How crystals that contain nitrogen compare in band gap, volume per atom and density

Each of the 10 crystals that contain nitrogen in this table comes with its band gap, volume per atom and density, as calculated with LDA in CP2K 2026.2. LDA usually gives volumes slightly smaller than measured ones, and therefore densities that are slightly too high.

| crystal | structure | band gap (eV) | volume per atom (Å³) | density (g/cm³) |
|---|---|---|---|---|
| Ga3Sb3As2N4 | P3m1 | 0.00 | 18.24 | 5.92 |
| YScN2 | I4_1/amd | 0.00 | 12.46 | 5.39 |
| ZnSnN2 | R3m | 0.00 | 13.09 | 6.73 |
| Sc2GaInN4 | Pmmm | 0.16 | 10.92 | 6.28 |
| FeTe2C2N2 | C2/m | 0.56 | 17.59 | 4.90 |
| ZrTi3N4O2 | Amm2 | 0.58 | 14.48 | 3.70 |
| Zr3N4 | I-43d | 1.38 | 15.25 | 5.13 |
| BN | rock salt | 1.52 | 5.20 | 3.96 |
| ZrNCl | R-3m | 1.69 | 16.40 | 4.75 |
| Zn3Al2Si3N8 | Pm | 2.29 | 10.10 | 4.59 |

Crystals with a larger band gap tend to have a lower density, though not in every case. ZrNCl and ZrTi3N4O2 go against this trend. ZrNCl has the larger band gap (1.69 eV against 0.58 eV), yet its density is higher, at 4.75 g/cm³ against 3.70 g/cm³.